Using PBE as implemented in VASP, we computed the Poisson's ratio, Young's modulus and transverse speed of sound of 18 crystals of two elements. The table below summarizes these values.

```
crystal     structure  Poisson's ratio  Young's modulus (GPa)  transverse speed of sound (km/s)
SiC            P6_3mc            0.162                 432.31                             7.659
Be2B     antifluorite            0.192                 270.01                             7.516
AlN         NiAs type            0.206                 424.65                             6.675
Si7Ge           P-43m            0.211                 147.73                             4.763
YB6             Pm-3m            0.292                 215.36                             4.738
YP          rock salt            0.220                 144.82                             3.670
SnO2         P4_2/mnm            0.289                 217.12                             3.564
SrSi2       CdI2 type            0.246                  83.83                             3.164
Ni3Pd      Cu3Au type            0.306                 215.09                             2.914
Ir3Si      Cu3Au type            0.305                 351.00                             2.743
TaC       zinc blende            0.340                 221.13                             2.670
TiW2             Fmmm            0.331                 229.25                             2.461
TaP             P-62m            0.344                 150.33                             2.396
ZnSe      zinc blende            0.294                  69.92                             2.308
SrGa3      Cu3Au type            0.214                  64.28                             2.235
SiSn            P-3m1            0.321                  53.24                             2.136
TiW2           I4/mmm            0.375                 160.45                             2.023
HgO            P3_121            0.275                  24.49                             0.994
```

There is a broad tendency for the Poisson's ratio to be lower in crystals whose transverse speed of sound is higher. An exception is TaC: its transverse speed of sound is higher than that of HgO (2.670 km/s against 0.994 km/s), yet its Poisson's ratio is higher (0.340 against 0.275). Ni3Pd and SrGa3 likewise do not follow the pattern: with a transverse speed of sound of 2.914 km/s, Ni3Pd lies above SrGa3 at 2.235 km/s, but the Poisson's ratio of Ni3Pd, 0.306, is higher than the 0.214 found for SrGa3. The highest Poisson's ratio in the table belongs to TiW2 (I4/mmm) (0.375), and the lowest belongs to SiC (0.162).